For 6 crystals of three elements, the maximum atomic spin moment and band gap given below were calculated with PBEsol using CP2K. The calculations start from structures that had already been relaxed with r2SCAN+rVV10.

| crystal | max. spin moment of an atom (μB) | band gap (eV) |
|---|---|---|
| Li2ReCl6 (R-3) | 2.450 | 0.8 |
| Re2Cl5O4 (P1) | 0.718 | 0.6 |
| Ag2ReCl6 (R-3) | 2.397 | 0.5 |
| Cu2ReCl6 (R-3) | 2.280 | 0.3 |
| MnTeS (P-6m2) | 3.797 | 0.0 |
| VPtS4 (P-3m1) | 1.350 | 0.0 |

Across the table, the band gap and the maximum atomic spin moment vary without a recognizable connection. Among the crystals listed, MnTeS has the largest maximum atomic spin moment, at 3.797 μB, and Re2Cl5O4 the smallest maximum atomic spin moment, at 0.718 μB.